We have now completed PET-MAD-S 1.6 calculations in UPET for 9 crystals of the Cu3Au type, and the table below gives the resulting density, formation energy, maximum zone-centre phonon frequency without LO shift and lattice parameter a for each of them.

```
crystal,density (g/cm³),formation energy (eV/atom),"max. phonon at Γ, no LO shift (cm⁻¹)",a (Å)
LaSn3,7.6,-0.592,127.2,4.7723
SrIn3,6.4,-0.393,142.8,4.8123
Au3Pt,19.0,0.024,145.9,4.0933
NbIr3,18.7,-0.666,174.6,3.9005
NaCd3,6.6,-0.066,185.1,4.4960
Ti3Sn,6.1,-0.321,253.9,4.1582
NbW3,16.0,0.546,257.8,4.0565
Al3Ag,4.9,0.012,310.6,4.0078
Al3Ir,8.0,-0.549,372.4,3.8448
```

Among these crystals, Al3Ir has the highest maximum zone-centre phonon frequency without LO shift, at 372.4 cm⁻¹, while LaSn3 has the lowest, at 127.2 cm⁻¹. There is a general tendency for the lattice parameter a to be smaller where the maximum zone-centre phonon frequency without LO shift is higher, even if not every crystal follows it. This tendency does not hold everywhere. NaCd3 has a higher maximum zone-centre phonon frequency without LO shift than Au3Pt (185.1 cm⁻¹ against 145.9 cm⁻¹), yet its lattice parameter a of 4.4960 Å is larger than the 4.0933 Å of Au3Pt.